**Calculated volume per atom, formation energy and density for crystals that contain tantalum**

Below are the volume per atom, formation energy and density for 9 crystals that contain tantalum. All values are my own calculations, done with SevenNet-0 in SevenNet. These calculations do not tell me whether all of these crystals can be made. Some of them exist only on paper.

| crystal | volume per atom (Å³) | formation energy (eV/atom) | density (g/cm³) |
|---|---|---|---|
| LaTa2AlO8 (C2) | 13.69 | -2.99 | 6.63 |
| ScTaSn2O6 (Fm-3m) | 13.68 | -2.27 | 6.79 |
| SrTaPbBiO6 (Amm2) | 17.44 | -2.09 | 7.43 |
| TaSeO (Cmmm) | 16.54 | -1.58 | 9.23 |
| Zr2Hf2TaNbN6 (C2) | 11.66 | -1.50 | 10.65 |
| Ta2Nb2VMoN6 (P-6) | 11.32 | -0.74 | 9.51 |
| Ta2AsP (Cm) | 16.86 | -0.69 | 11.52 |
| TiTa5Si3C3 (Cm) | 13.92 | -0.52 | 10.67 |
| Ti3TaMn4 (Fmmm) | 13.64 | -0.32 | 8.28 |

Sorting by formation energy roughly sorts by density too, since higher formation energies tend to come with higher densities. I note Ti3TaMn4 against Zr2Hf2TaNbN6 as an exception: the formation energy is -0.32 eV/atom vs. -1.50 eV/atom, so the formation energy of Ti3TaMn4 is higher, while its density, 8.28 g/cm³, is lower than the 10.65 g/cm³ I get for Zr2Hf2TaNbN6.